**Calculated volume per atom and effective hole mass of crystals of space group Imma**

The table below lists the volume per atom and effective hole mass of 8 crystals of space group Imma. All values were calculated with PBEsol in GPAW.

```
crystal   volume per atom (Å³)  hole mass (mₑ)
CsPbIBr2                43.084           0.123
Si2Ge                   20.983           0.171
Tl2BrCl                 33.300           0.343
MgTiO3                  10.136           0.946
LuAlO3                   9.990           1.121
TiZnO3                  10.087           1.204
ScAlO3                   9.532           1.256
CdTiO3                  10.989           1.675
```

The volume per atom ranges from 9.532 Å³ for ScAlO3 to 43.084 Å³ for CsPbIBr2. In general, the effective hole mass falls as the volume per atom rises, though not in every case.

The tendency does not hold for CdTiO3 and LuAlO3: CdTiO3 has the larger volume per atom, 10.989 Å³ against 9.990 Å³, but a larger effective hole mass, 1.675 mₑ against 1.121 mₑ. The mean volume per atom is 10.147 Å³ for the 5 crystals that contain oxygen. It is 32.456 Å³ for all other crystals in the table.